The table lists volume per atom and density of states near the Fermi level for 7 crystals of space group P3m1, calculated with r2SCAN+D3(BJ) in VASP 6.6.1.

```json
[
  {"crystal": "GaIn2Se2S2", "volume per atom (Å³)": 25.53, "DOS within 0.2 eV of the Fermi level (states/eV per atom)": 0.430},
  {"crystal": "Ta2SnSe4S2", "volume per atom (Å³)": 23.02, "DOS within 0.2 eV of the Fermi level (states/eV per atom)": 0.527},
  {"crystal": "NbSnSe2S2", "volume per atom (Å³)": 22.27, "DOS within 0.2 eV of the Fermi level (states/eV per atom)": 0.394},
  {"crystal": "TiReTe2S2", "volume per atom (Å³)": 22.27, "DOS within 0.2 eV of the Fermi level (states/eV per atom)": 0.644},
  {"crystal": "Pt3TeSe5", "volume per atom (Å³)": 21.43, "DOS within 0.2 eV of the Fermi level (states/eV per atom)": 0.281},
  {"crystal": "BSbP2", "volume per atom (Å³)": 17.60, "DOS within 0.2 eV of the Fermi level (states/eV per atom)": 0.336},
  {"crystal": "Ga2B2PN3", "volume per atom (Å³)": 11.66, "DOS within 0.2 eV of the Fermi level (states/eV per atom)": 0.238}
]
```

The density of states near the Fermi level ranges from 0.238 states/eV per atom for Ga2B2PN3 to 0.644 states/eV per atom for TiReTe2S2. Sorting by density of states near the Fermi level roughly sorts by volume per atom as well, with larger volumes per atom mostly among crystals of higher density of states near the Fermi level. An exception: TiReTe2S2 has a higher density of states near the Fermi level than GaIn2Se2S2 (0.644 states/eV per atom against 0.430 states/eV per atom), yet its volume per atom is smaller (22.27 Å³ against 25.53 Å³). Mean density of states near the Fermi level: 0.499 states/eV per atom for the 4 crystals that contain sulfur, 0.285 states/eV per atom for the remaining ones.